For 8 crystals of three elements, the density and volume per atom were computed with UPET using PET-OMAD-S. The values are collected in the table below. Unlike the other columns, the mean atomic mass requires no calculation, since it is fixed by the formula.

```
crystal,structure,mean atomic mass (u),density (g/cm³),volume per atom (Å³)
Cu6AuPd,Fm-3m,85.58,11.4,12.48
AgAuS,Cmcm,112.30,9.4,19.78
CaSnPb2,P4/mmm,143.30,8.6,27.82
NbWS4,Cmmm,67.50,6.0,18.76
Ba2ZnN2,I4/mmm,73.61,5.6,21.89
KAgTe,P4/nmm,91.52,5.2,29.24
TiVC2,P-6m2,30.71,4.6,11.09
LaH2F,P6/mmm,39.98,3.9,17.12
```

The table shows a general tendency for the mean atomic mass to rise with the volume per atom, even if individual crystals depart from it. Counter to this trend, the volume per atom of NbWS4 (18.76 Å³) is larger than that of Cu6AuPd (12.48 Å³), and yet the mean atomic mass of NbWS4 (67.50 u) is lower than that of Cu6AuPd (85.58 u). Within this set, KAgTe shows the largest volume per atom and TiVC2 the smallest.